### Crystals of space group R3m: Young's modulus and elastic constant C11

The table lists the Young's modulus and elastic constant C11 of 19 crystals of space group R3m. All values were calculated with PBEsol in VASP.

```
crystal     Young's modulus (GPa)  C11 (GPa)
HfSiGe4N8                  307.08     424.55
Ti2NiPtGe2                 191.51     264.71
Ti2Pt2SiGe                 183.40     280.35
VAlC2                      170.03     284.71
VGa3O7                     137.82     194.23
In4AsP2N                    77.93     112.92
ZnAlSbSe                    70.06      93.76
MgZn3Se2S2                  67.84     108.20
PtSn3SeS7                   67.83      74.50
In4SbAs2P                   63.10      89.25
AlIn3Sb3As                  57.53      81.20
ZnHgSe2                     51.85      83.21
CaZnO2                      45.64     139.46
MgCd3Se2S2                  44.46      82.25
MgHg3Se2S2                  41.08      79.67
Cd5Te2SeS2                  40.22      73.30
Zn2AsI                      34.37      88.53
Mg2AsI                      24.81      56.88
ScGaAsP                     24.71      94.10
```

In most cases, where the Young's modulus is higher, the elastic constant C11 is higher. PtSn3SeS7 goes against this. Its Young's modulus is higher than that of ScGaAsP (67.83 GPa against 24.71 GPa). Yet its elastic constant C11 is lower (74.50 GPa against 94.10 GPa). The Young's modulus is highest for HfSiGe4N8 and lowest for ScGaAsP. The two values are 307.08 GPa and 24.71 GPa.